The following net spin moment per atom and density of states near the Fermi level of 7 crystals of space group P3m1 were calculated with VASP 6.6.1 at the rev-vdW-DF2 level.

| crystal | net moment per atom (μB) | DOS within 0.2 eV of the Fermi level (states/eV per atom) |
|---|---|---|
| ReMoTeSe3 | 0.000 | 0.575 |
| VPtTe2Se2 | 0.231 | 0.534 |
| V2Te3Se | 0.285 | 0.478 |
| TiSi2SnC2 | 0.045 | 0.441 |
| ZrVMoS6 | 0.110 | 0.362 |
| VMoTe2Se2 | 0.135 | 0.296 |
| VSi3C4 | 0.062 | 0.289 |

ReMoTeSe3 has the highest density of states near the Fermi level in the table (0.575 states/eV per atom), and VSi3C4 has the lowest density of states near the Fermi level (0.289 states/eV per atom). Knowing the net spin moment per atom of a crystal here says little about its density of states near the Fermi level.